### Calculated maximum zone-centre phonon frequency without LO shift, Debye temperature and shear modulus of crystals of space group C2/m that contain nitrogen

Listed here are 19 crystals of space group C2/m that contain nitrogen with their maximum zone-centre phonon frequency without LO shift, Debye temperature and shear modulus, each obtained from a PET-OMat-S calculation in UPET 0.3.1.

```
crystal,"max. phonon at Γ, no LO shift (cm⁻¹)",elastic Debye temperature (K),shear modulus (GPa)
Ti5CN4,663.42,879,169.4
Ti5VN6,601.79,824,151.6
Sc5GaN6,649.06,766,125.9
YSc2AlN4,651.44,742,121.1
YSc2N3,614.82,740,133.8
ScAlGa6N8,635.37,702,131.9
Zr5C2N3,573.07,666,152.5
Nb4AlN5,636.37,616,122.0
HfTi2NbN4,561.62,603,132.1
Y6ScInN8,557.20,577,105.8
Y6ScGaN8,569.42,556,93.3
Zr5Hf2N7,503.52,551,130.7
Nb4CrN5,580.94,539,97.2
Zr2HfMoN4,582.55,522,116.0
AlIn4N5,563.66,509,94.9
ZrTaNb4N6,587.04,502,101.8
Y3In4N7,541.64,464,79.9
TaMo3N2,638.86,451,108.3
HfGeN2,634.61,396,70.6
```

- Crystals with a higher Debye temperature mostly have a higher shear modulus as well, though not in every case.
- For YSc2AlN4 and HfTi2NbN4, things go the other way: YSc2AlN4 leads in Debye temperature with 742 K against 603 K, but its shear modulus is lower, at 121.1 GPa compared with 132.1 GPa.
- Another exception concerns Y6ScGaN8 and TaMo3N2. With 556 K against 451 K, Y6ScGaN8 has the higher Debye temperature of the two, but its shear modulus (93.3 GPa) is lower than that of TaMo3N2 (108.3 GPa).
- Ranked by Debye temperature, Ti5CN4 stands at the top with 879 K and HfGeN2 at the bottom with 396 K.

These calculations leave open whether all the crystals can be made, and some are known only on paper.